## Calculated maximum zone-centre phonon frequency without LO shift, elastic constant C12, density and minimum optical phonon frequency of crystals of space group I4mm

The table below holds the maximum zone-centre phonon frequency without LO shift, elastic constant C12, density and minimum optical phonon frequency for 9 crystals of space group I4mm. All values are computed with MACE-MPA-0 in MACE.

```
crystal,"max. phonon at Γ, no LO shift (cm⁻¹)",C12 (GPa),density (g/cm³),min. optical phonon at Γ (cm⁻¹)
Ca4BiSbO,291,25.98,4.5,66
Ca4BiAsO,332,28.29,4.3,67
LaCeTeO2,378,30.55,6.7,70
Ca4BiPO,358,32.87,3.9,68
Ba3ZrHfO7,680,64.99,6.7,60
AlBiTeO2,531,75.17,7.0,73
CoIrRuSi6,345,131.43,6.6,96
LaGdCuO4,483,132.83,7.3,106
NbW4Si9Ge,406,184.29,9.2,64
```

The elastic constant C12 is highest for NbW4Si9Ge, at 184.29 GPa, and lowest for Ca4BiSbO, at 25.98 GPa. As a rule, the elastic constant C12 is higher where the density is higher, though not in every case. This does not hold for Ca4BiSbO and Ca4BiPO: Ca4BiSbO has the higher density of the two, 4.5 g/cm³ against 3.9 g/cm³, and still the lower elastic constant C12, 25.98 GPa against 32.87 GPa. I split the table into the 3 crystals that contain calcium and the others. The mean elastic constant C12 is 29.05 GPa for the first group and 103.21 GPa for the second. The density hardly differs between Ba3ZrHfO7 and CoIrRuSi6, at 6.7 g/cm³ and 6.6 g/cm³, yet the elastic constant C12 is 64.99 GPa for Ba3ZrHfO7 and 131.43 GPa for CoIrRuSi6. The elastic constant C12 falls at each step along Ca4BiPO 32.87 GPa, Ca4BiAsO 28.29 GPa, Ca4BiSbO 25.98 GPa, where one element moves down its group.